The values in the table come from WC calculations in FLEUR and give the band gaps of 13 crystals of space group P3m1. The crystal structures come from an earlier relaxation with PBEsol. Unlike the other values, the mean atomic mass follows from the formula and requires no calculation.

| crystal | mean atomic mass (u) | band gap (eV) |
|---|---|---|
| MgZn2O3 | 33.8 | 1.20 |
| TiTeO | 63.8 | 0.00 |
| InAu2Pd | 153.8 | 0.00 |
| SrHfS3 | 72.5 | 1.26 |
| HfMoC | 95.5 | 0.00 |
| GaInSb2 | 107.0 | 0.00 |
| GaAlP2 | 39.7 | 1.40 |
| VW7N8 | 90.6 | 0.00 |
| AlB2N3 | 15.1 | 3.51 |
| AlGa2AsP2 | 50.5 | 1.38 |
| YScN2 | 40.5 | 1.19 |
| HfWSi | 130.1 | 0.00 |
| ZnCd2S3 | 64.4 | 1.11 |

For the crystals that contain aluminium, 3 in number, the mean band gap is 2.10 eV, while the remaining crystals average 0.48 eV. The table shows a general tendency for the mean atomic mass to decrease as the band gap increases, although not in every case. Compared with TiTeO, SrHfS3 has a larger band gap, 1.26 eV against 0.00 eV, but a mean atomic mass that is higher, 72.5 u against 63.8 u. The same happens for AlGa2AsP2 and MgZn2O3. Here AlGa2AsP2 has the larger band gap of the two, 1.38 eV against 1.20 eV for MgZn2O3, and yet its mean atomic mass is higher, at 50.5 u compared with 33.8 u.